For 14 films that contain hafnium, this entry gives electron affinity, minimum direct gap, surface energy and mean nearest-neighbour distance as obtained from r2SCAN calculations in VASP 6.6.1.

\begin{tabular}{lrrrrrr}
\hline
crystal & crystal structure & film & electron affinity (eV) & minimum direct gap (eV) & surface energy (J/m²) & mean nearest-neighbour distance (Å) \\
\hline
HfO2(001) & P4\_2/mnm & 9.6 Å & 1.7 & 4.566 & 2.021 & 1.9669 \\
Sc2HfGeO7(010) & Cm & 4.4 Å & 2.2 & 3.871 & 1.414 & 1.8724 \\
HfTiO4(001) & C2/m & 19.4 Å & 3.4 & 3.648 & 0.680 & 1.8996 \\
Sr2HfSnO6(100) & I4/m & 5.7 Å & 2.1 & 3.637 & 1.252 & 2.0828 \\
Hf2N2O(101) & I4/mmm & 7.4 Å & 2.2 & 3.453 & 1.188 & 1.9933 \\
HfGeN2O(010) & Cc & 12.3 Å & 2.7 & 2.337 & 1.549 & 1.8156 \\
ZrHfTi2O8(010) & Imm2 & 10.1 Å & 5.3 & 2.180 & 1.032 & 1.9178 \\
K4HfCS6(010) & Imm2 & 11.3 Å & 3.0 & 2.128 & 0.236 & 2.3781 \\
Zr2HfTiO8(010) & Cmmm & 10.3 Å & 5.2 & 2.067 & 1.136 & 1.9882 \\
HfSiO4(010) & Cmmm & 16.4 Å & 5.3 & 2.010 & 1.533 & 1.8419 \\
HfTiS4(010) & Pc & 6.2 Å & 5.4 & 1.522 & 0.250 & 2.3495 \\
ZrHfSe4(010) & P2\_1/m & 5.9 Å & 4.4 & 0.846 & 0.927 & 2.5942 \\
HfNbO4(100) & P-42\_1m & 9.6 Å & 3.8 & 0.616 & 1.075 & 1.9535 \\
HfNiSn(110) & half-Heusler & 4.3 Å & 3.8 & 0.582 & 1.882 & 2.4637 \\
\hline
\end{tabular}

A larger minimum direct gap goes, on the whole, with a smaller electron affinity. Against the trend, ZrHfTi2O8(010) combines a larger minimum direct gap than HfNbO4(100) (2.180 eV versus 0.616 eV) with a larger electron affinity (5.3 eV versus 3.8 eV). The electron affinity ranges from 1.7 eV for HfO2(001) to 5.4 eV for HfTiS4(010).